# Results for sheets that contain selenium: density of states near the Fermi level, layer spacing and band gap

Calculated density of states near the Fermi level, layer spacing and band gap (method PBE+D3(BJ), code VASP 6.6.1) are tabulated for 9 sheets that contain selenium.

```
crystal	form	DOS within 0.2 eV of the Fermi level (states/eV per atom)	layer spacing (Å)	band gap (eV)
Mo2Te3Se	2 layers	0.333	13.1412	0.00
WSeC	2 layers	0.335	6.4903	0.00
TiSn2Se5S	2 layers	0.236	5.9758	0.00
NbSeO	2 layers	1.226	5.6567	0.00
VMo2Se2S4	2 layers	0.403	5.9922	0.00
ScSbTe2Se	3 layers	0.222	9.8257	0.00
NbSeS	parallel, Se over S	0.901	6.5650	0.00
Fe2TeSe	3 layers	0.652	6.0166	0.00
GeSe2	4 layers	0.272	5.9824	0.00
```

Density of states near the Fermi level and layer spacing show no consistent trend with respect to each other here. The largest layer spacing belongs to Mo2Te3Se and the smallest layer spacing to NbSeO.